# Crystals of two elements: band gap and elastic constant C13

The values in the table come from PBEsol calculations in GPAW and give the band gap and elastic constant C13 of 6 crystals of two elements.

```
crystal	structure	band gap (eV)	C13 (GPa)
SrPb2	CdI2 type	0.00	24.9
SiGe	P6_3/mmc	0.31	33.8
Al2Ru	P4/mmm	0.00	90.0
TaS	I4_1md	0.00	155.9
KC	I4_1/acd	3.20	14.0
Li3Sb	P6_3/mmc	0.42	2.1
```

On the whole, the elastic constant C13 falls as the band gap rises, with some exceptions. Compared with SrPb2, SiGe has a larger band gap, 0.31 eV against 0.00 eV, but an elastic constant C13 that is higher, 33.8 GPa against 24.9 GPa.